# Defect formation energy and density of states near the Fermi level calculated for cobalt interstitials

We calculated the defect formation energy and density of states near the Fermi level of 8 cobalt interstitials with PBEsol, using Quantum ESPRESSO 7.5, and collect the results in the table below.

```
crystal,crystal structure,defect,defect formation energy (eV),DOS within 0.4 eV of the Fermi level (states/eV per atom)
CoNi3Si8,Pmmm,"Co interstitial, cell of 25 atoms",-0.059,0.195
CoNiSi4,R-3m,"Co interstitial, cell of 25 atoms",0.122,0.214
Co3NiSi8,Cmmm,"Co interstitial, cell of 25 atoms",-0.084,0.278
CoIrSi4,R-3m,"Co interstitial, cell of 25 atoms",-0.195,0.337
CoSi2,fluorite,"Co interstitial, cell of 25 atoms",1.237,0.345
Co2NiS4,spinel,"Co interstitial, cell of 29 atoms",0.539,0.456
Al6CoRu3,P3m1,"Co interstitial, cell of 31 atoms",-1.708,0.551
Co3S4,Fd-3m,"Co interstitial, cell of 29 atoms",0.477,0.568
```

The defect formation energy and the density of states near the Fermi level vary largely independently of one another in the present data. With a defect formation energy of 1.237 eV, the Co interstitial in CoSi2 stands at the upper end of the range, while the Co interstitial in Al6CoRu3, at −1.708 eV, marks the lower end. Defect energies are reported for neutral defects, taking the pure elements as the source and sink of exchanged atoms.